Computed values of surface energy and mean nearest-neighbour distance for films with (110) faces that contain tin

Calculations with PET-OMAD-S in UPET yield the surface energy and mean nearest-neighbour distance of 14 films with (110) faces that contain tin, which the table collects.

```
crystal,crystal structure,film,surface energy (J/m²),mean nearest-neighbour distance (Å)
Mg2Sn(110),antifluorite,9.5 Å,0.6,2.8817
TiRu2Sn(110),Heusler,6.6 Å,2.2,2.6033
Sn(110),I4_1/amd,12.6 Å,0.6,2.9858
ScAuSn(110),half-Heusler,11.3 Å,1.4,2.7328
MgCuSn(110),half-Heusler,8.7 Å,0.9,2.6075
LuAuSn(110),half-Heusler,11.8 Å,1.2,2.8023
Ni2AgSn(110),Heusler,8.6 Å,1.2,2.5889
SnS(110),Pnma,9.4 Å,0.5,2.5557
IrSn4(110),Ccce,5.6 Å,0.6,2.6416
CdSnAs2(110),I-42d,6.5 Å,0.5,2.5995
TiSnSe4(110),Imma,5.2 Å,0.3,2.4734
ZrSnS4(110),Imma,7.7 Å,0.4,2.4816
LiCdPtSn(110),F-43m,6.9 Å,0.8,2.7643
SnPbTe2(110),P4/mmm,19.4 Å,0.2,3.0463
```

The highest surface energy in the table belongs to TiRu2Sn(110), the lowest surface energy to SnPbTe2(110). Between surface energy and mean nearest-neighbour distance, the values in the table reveal no clear connection.